# Maximum atomic spin moment and gap between filled and empty levels across copper interstitials

Here we give the maximum atomic spin moment and gap between filled and empty levels for 15 copper interstitials. These are calculated values, obtained with r2SCAN in VASP.

<table>
<tr><th>crystal</th><th>crystal structure</th><th>defect</th><th>max. spin moment of an atom (μB)</th><th>gap between filled and empty levels (eV)</th></tr>
<tr><td>TiC</td><td>zinc blende</td><td>Cu interstitial, cell of 55 atoms</td><td>0.038</td><td>0.00</td></tr>
<tr><td>CaCN2</td><td>R-3m</td><td>Cu interstitial, cell of 53 atoms</td><td>0.114</td><td>0.48</td></tr>
<tr><td>LaYTa2O8</td><td>C2</td><td>Cu interstitial, cell of 25 atoms</td><td>0.154</td><td>0.34</td></tr>
<tr><td>La3SO3</td><td>R-3</td><td>Cu interstitial, cell of 29 atoms</td><td>0.068</td><td>0.37</td></tr>
<tr><td>CaBr2</td><td>P4_2/mnm</td><td>Cu interstitial, cell of 25 atoms</td><td>0.251</td><td>0.57</td></tr>
<tr><td>Mg2TiGeO6</td><td>R3</td><td>Cu interstitial, cell of 41 atoms</td><td>0.381</td><td>0.07</td></tr>
<tr><td>CaZnF4</td><td>I4_1/a</td><td>Cu interstitial, cell of 25 atoms</td><td>0.212</td><td>0.25</td></tr>
<tr><td>K2O</td><td>antifluorite</td><td>Cu interstitial, cell of 49 atoms</td><td>0.284</td><td>1.28</td></tr>
<tr><td>Ag10SbPS8</td><td>Cm</td><td>Cu interstitial, cell of 41 atoms</td><td>0.197</td><td>0.12</td></tr>
<tr><td>Si2GeO6</td><td>C2</td><td>Cu interstitial, cell of 37 atoms</td><td>0.277</td><td>0.87</td></tr>
<tr><td>LaOF</td><td>R-3m</td><td>Cu interstitial, cell of 25 atoms</td><td>0.270</td><td>0.55</td></tr>
<tr><td>MnH4Cl2O2</td><td>C2/m</td><td>Cu interstitial, cell of 37 atoms</td><td>4.404</td><td>0.00</td></tr>
<tr><td>Si3GeO8</td><td>C2</td><td>Cu interstitial, cell of 25 atoms</td><td>0.325</td><td>0.72</td></tr>
<tr><td>CsMgCl3</td><td>P6_3/mmc</td><td>Cu interstitial, cell of 31 atoms</td><td>0.281</td><td>0.49</td></tr>
<tr><td>PbCl2</td><td>fluorite</td><td>Cu interstitial, cell of 25 atoms</td><td>0.241</td><td>0.65</td></tr>
</table>

Set against the maximum atomic spin moment, the gap between filled and empty levels of these crystals shows no evident trend. The maximum atomic spin moment ranges from 0.038 μB for the Cu interstitial in TiC to 4.404 μB for the Cu interstitial in MnH4Cl2O2. Although the maximum atomic spin moment of the Cu interstitial in K2O (0.284 μB) is close to that of the Cu interstitial in CsMgCl3 (0.281 μB), their gap between filled and empty levels differs clearly, at 1.28 eV and 0.49 eV.